Computed volume per atom and density across crystals of space group Fmmm

Calculated with PBE in VASP, the volume per atom and density of 6 crystals of space group Fmmm are collected in the table below. Mean atomic mass in the table comes from the chemical formula, not from the calculations.

```
crystal  volume per atom (Å³)  mean atomic mass (u)  density (g/cm³)
Ca                      42.89                  40.1             1.55
Zn                      16.44                  65.4             6.60
WMo2Ge6                 15.41                  90.2             9.72
In                      28.80                 114.8             6.62
Cs                     117.47                 132.9             1.88
Pt                      16.24                 195.1            19.95
```

Crystals with a higher density mostly have a smaller volume per atom, though not in every case. Against the tendency, In shows a higher density than Zn (6.62 g/cm³ vs. 6.60 g/cm³), while its volume per atom is larger (28.80 Å³ vs. 16.44 Å³). Of all entries, Cs has the largest volume per atom at 117.47 Å³, while WMo2Ge6 has the smallest at 15.41 Å³.